# Calculated values of degree of spin polarisation near the Fermi level and mean nearest-neighbour distance for crystals of two elements

The following table gives calculated values of the degree of spin polarisation near the Fermi level and mean nearest-neighbour distance for 7 crystals of two elements. All calculations were carried out with PBEsol in VASP.

| crystal | structure | degree of spin polarisation (%) | mean nearest-neighbour distance (Å) |
|---|---|---|---|
| CrNi3 | R-3m | 18 | 2.454 |
| GdMg2 | cubic Laves | 7 | 3.179 |
| NiCu | WC type | 17 | 2.467 |
| Co2Sb | P4/nmm | 50 | 2.478 |
| TbTe2 | P4/nmm | 94 | 3.140 |
| Fe7Ni | Pmmm | 12 | 2.417 |
| Ag4Mo | I4/m | 61 | 2.831 |

The values of the degree of spin polarisation near the Fermi level spanned the range between GdMg2, with 7 %, and TbTe2, with 94 %. Across these crystals, the mean nearest-neighbour distance did not follow the degree of spin polarisation near the Fermi level in any recognisable way.